## Calculated volume per atom and minimum direct gap of crystals that contain antimony

Below are the volume per atom and minimum direct gap of 10 crystals that contain antimony. They were calculated with PBE. The program was SIESTA. The mean atomic mass is fixed by the composition. It was not calculated.

```
crystal               volume per atom (Å³)  minimum direct gap (eV)  mean atomic mass (u)
NaLiSb2F12 (R-3m)                     17.1                      4.1                 31.34
LiAgSb2F12 (R-3m)                     17.8                      1.5                 36.64
TaAl2SbO8 (Cm)                        12.3                      2.3                 40.39
LaZn2SbO6 (R-3)                       14.1                      2.6                 48.74
Na2Ca2SbAs (P4mm)                     32.9                      1.1                 53.80
LaSbO4 (Cmc2_1)                       14.4                      1.8                 54.11
TaSbO5 (I4mm)                         19.3                      1.5                 54.67
Al4SbAs3 (Amm2)                       25.5                      0.8                 56.81
Al2Ga3Sb2As3 (I-4m2)                  26.6                      0.2                 73.14
Al2In2Sb3As (Pmm2)                    31.7                      0.2                 90.48
```

Where the volume per atom is larger, the minimum direct gap is usually smaller. NaLiSb2F12 and TaAl2SbO8 go against this tendency. The volume per atom of NaLiSb2F12 is larger, at 17.1 Å³ against 12.3 Å³. Yet its minimum direct gap is larger, at 4.1 eV against 2.3 eV. Na2Ca2SbAs has the largest volume per atom in the table, at 32.9 Å³. TaAl2SbO8 has the smallest, at 12.3 Å³.